The electronic permittivity and volume per atom below were calculated for 9 crystals of three elements with PBEsol, using Quantum ESPRESSO 7.5.

```
crystal          structure  electronic relative permittivity  volume per atom (Å³)
PbZrO3    cubic perovskite                             6.934                 14.18
AlAgO2                R-3m                             6.012                 10.99
HfTiO4               I-4m2                             5.342                 12.63
ZrHfO4               P-4m2                             5.306                 10.99
NaTaO3                Pnma                             5.271                 11.78
K2BaS2               P-3m1                             3.893                 31.71
Cs2BrCl             P4/mmm                             3.085                 35.91
CsLi3Br4             Pm-3m                             3.050                 30.90
CsRbCl2              P-3m1                             2.471                 37.74
```

- Crystals with a larger volume per atom mostly have a lower electronic permittivity.
- PbZrO3 goes against this: its volume per atom is larger than that of ZrHfO4 (14.18 Å³ against 10.99 Å³), yet its electronic permittivity is higher (6.934 against 5.306).
- Of the crystals, 5 contain oxygen. Their mean volume per atom is 12.11 Å³, against 34.06 Å³ for the others.